## On the minimum direct gaps of crystals that contain aluminium

The minimum direct gaps of 10 crystals that contain aluminium were calculated with PBE+D3 by means of SIESTA. The values are reported in the table below. The crystal structures had been relaxed beforehand with PBEsol. The mean atomic mass given in the table is not a result of the calculations but follows directly from the formula. The calculations do not establish that every one of these crystals can be made, and a number of them exist only on paper.

```
crystal,structure,mean atomic mass (u),minimum direct gap (eV)
AlGaO3,R3,28.9,4.024
AlInO3,R3c,38.0,2.524
Al3AsP2,P3m1,36.3,2.460
Al3GaIn2N6,Cm,38.7,1.630
Al3GaP4,P-43m,34.3,1.618
AlInHgTe4,I-4,121.8,1.175
Al2In3As5,Imm2,77.3,0.560
AlGaInSb3,Imm2,96.1,0.352
Al4GaSb3P2,R3m,60.5,0.325
Al3Ga2SbAs4,R3m,64.2,0.289
```

In general, a higher mean atomic mass is accompanied by a smaller minimum direct gap, although the relation is not strict. An exception is provided by AlInHgTe4 and Al4GaSb3P2. The mean atomic mass is higher for AlInHgTe4, at 121.8 u compared with 60.5 u, yet the minimum direct gap of AlInHgTe4 is larger, at 1.175 eV compared with 0.325 eV. AlInO3 and Al3GaP4 constitute a further case in which the tendency is not obeyed. Despite the higher mean atomic mass of AlInO3 (38.0 u, as against 34.3 u), the minimum direct gap calculated for AlInO3, 2.524 eV, is larger than the 1.618 eV of Al3GaP4.